Table of band gaps for crystals of space group P2_1/c

Listed here are 7 crystals of space group P2_1/c together with their band gaps, which were obtained from rSCAN calculations in VASP. Prior to computing the properties, each structure was relaxed with PBE. Unlike the other columns, the mean atomic mass comes from the formula alone, not from the calculations.

```
crystal,band gap (eV),mean atomic mass (u)
VMnO4,0.0,28
NbRuO4,0.0,43
MgBeSe4,1.6,58
ZnSiN2,3.4,30
ZrO2,4.1,41
MgBeTe4,0.7,91
NbWO4,0.0,57
```

Comparing the band gap with the mean atomic mass across the table reveals no systematic trend.